Here you find calculated band gaps for 6 crystals that contain lead. The method is rVV10, and the program is VASP. The crystal structures were relaxed beforehand with another method, PBEsol. The column with mean atomic mass is not a result of the calculations. It follows directly from the formula.

| crystal | mean atomic mass (u) | band gap (eV) |
|---|---|---|
| Rb2CdPbI6 | 125.19 | 0.18 |
| Rb2CdPbBr6 | 97.00 | 0.51 |
| Rb2CdPbCl6 | 70.32 | 1.00 |
| HfRu2PbO6 | 68.38 | 0.00 |
| Ru2SnPbO6 | 62.40 | 0.00 |
| Rb2CdPbF6 | 60.45 | 1.21 |

We find no clear link between mean atomic mass and band gap in this data. Going down a group gives this series: Rb2CdPbF6 1.21 eV, Rb2CdPbCl6 1.00 eV, Rb2CdPbBr6 0.51 eV, Rb2CdPbI6 0.18 eV. The band gap drops with every step.